Heat capacity at 300 K, linear thermal expansion coefficient at 300 K and transverse speed of sound across crystals of three elements

Here are 9 crystals of three elements with their heat capacity at 300 K, linear thermal expansion coefficient at 300 K and transverse speed of sound. These values come from PBEsol calculations run in VASP. The mean atomic mass is listed for reference. It is fixed by the composition, not computed.

| crystal | structure | isobaric heat capacity at 300 K (J/(K·mol of atoms)) | mean atomic mass (u) | linear thermal expansion at 300 K (×10⁻⁶/K) | transverse speed of sound (km/s) |
|---|---|---|---|---|---|
| ZnHg3Te4 | P-43m | 25 | 147 | 6.70 | 1.44 |
| ZnIn2Te4 | I-4 | 24 | 115 | 9.16 | 1.69 |
| Ca2MgPd2 | Immm | 25 | 63 | 14.60 | 2.36 |
| BaSrF4 | P4/mmm | 24 | 50 | 18.35 | 2.50 |
| Sr4TeS3 | Pm-3m | 25 | 72 | 15.80 | 2.71 |
| NiAsS | P2_13 | 23 | 55 | 9.15 | 3.31 |
| ZrTa3C4 | Pm-3m | 19 | 85 | 5.26 | 4.25 |
| SrCa3O4 | Pm-3m | 22 | 34 | 13.11 | 4.34 |
| LuY2B6 | R-3m | 18 | 46 | 5.98 | 5.00 |

The transverse speed of sound ranges from 1.44 km/s for ZnHg3Te4 up to 5.00 km/s for LuY2B6. Looking down the columns, crystals with a higher transverse speed of sound usually show a lower heat capacity at 300 K. Sr4TeS3 and ZnIn2Te4 go against the trend. The transverse speed of sound is higher for Sr4TeS3 (2.71 km/s versus 1.69 km/s), but the heat capacity at 300 K of Sr4TeS3 (25 J/(K·mol of atoms)) is higher than that of ZnIn2Te4 (24 J/(K·mol of atoms)). Among the 3 crystals that contain tellurium, the mean transverse speed of sound is 1.95 km/s. The remaining crystals give 3.63 km/s.